## Computed maximum atomic spin moments across crystals of space group Pmmm

For 9 crystals of space group Pmmm, the maximum atomic spin moments were calculated with r2SCAN using VASP, and the results are given below. Before these calculations, all structures had been relaxed with PBE. The mean atomic mass requires no calculation beyond the formula itself.

| crystal | mean atomic mass (u) | max. spin moment of an atom (μB) |
|---|---|---|
| TiVO4 | 27.1 | 1.1 |
| Ti2NbVO8 | 30.6 | 1.5 |
| CoNiO2 | 37.4 | 2.6 |
| Ti2NbVS8 | 41.3 | 1.4 |
| Nb2VWO8 | 45.7 | 1.8 |
| MnCdO2 | 49.8 | 4.5 |
| Ti2NbVSe8 | 72.6 | 1.6 |
| MnFeCo2Ni2Pt2 | 92.0 | 3.7 |
| CrFePt2 | 124.5 | 3.3 |

The maximum atomic spin moment ranges from 1.1 μB for TiVO4 to 4.5 μB for MnCdO2. As a tendency, the mean atomic mass grows with the maximum atomic spin moment across these crystals.

The tendency does not hold for CoNiO2 and Ti2NbVSe8. With 2.6 μB against 1.6 μB, CoNiO2 leads in maximum atomic spin moment, while its mean atomic mass of 37.4 u is lower than the 72.6 u of Ti2NbVSe8. Another counterexample is found in MnCdO2 and CrFePt2. With 4.5 μB, MnCdO2 has a larger maximum atomic spin moment than CrFePt2 with 3.3 μB, while its mean atomic mass (49.8 u) is lower than that of CrFePt2 (124.5 u). The mean maximum atomic spin moment is 1.5 μB among the 5 crystals that contain vanadium and 3.5 μB among the others. Replacing one element by the next in its group does not move the maximum atomic spin moment in one direction: Ti2NbVO8 1.5 μB, Ti2NbVS8 1.4 μB, Ti2NbVSe8 1.6 μB.